# Computed entropy at 298 K and volume per atom for crystals that contain vanadium

Calculations with PET-OMAD-S, carried out in UPET 0.3.1, provide the entropy at 298 K and volume per atom of the 8 crystals that contain vanadium listed in the table below.

```
crystal	structure	entropy at 298 K (J/(K·mol of atoms))	volume per atom (Å³)
HfV2B6	R-3m	11.9	8.423
VAlO4	Cmcm	14.1	10.780
TiVC2	P-6m2	13.1	11.089
VGaO4	Cmcm	17.2	11.499
VZn3	Cu3Au type	30.9	13.283
V3Pt	Pm-3n	28.9	13.419
VInO4	Cmcm	19.8	13.618
TaV3	Fm-3m	34.4	14.144
```

The highest entropy at 298 K in the table belongs to TaV3, at 34.4 J/(K·mol of atoms), while the lowest is that of HfV2B6, at 11.9 J/(K·mol of atoms). The entropy at 298 K and the volume per atom tend to increase together: crystals with a higher entropy at 298 K mostly show a larger volume per atom. VZn3 departs from this tendency: its entropy at 298 K is higher than that of VInO4 (30.9 J/(K·mol of atoms) against 19.8 J/(K·mol of atoms)), yet its volume per atom is smaller (13.283 Å³ against 13.618 Å³).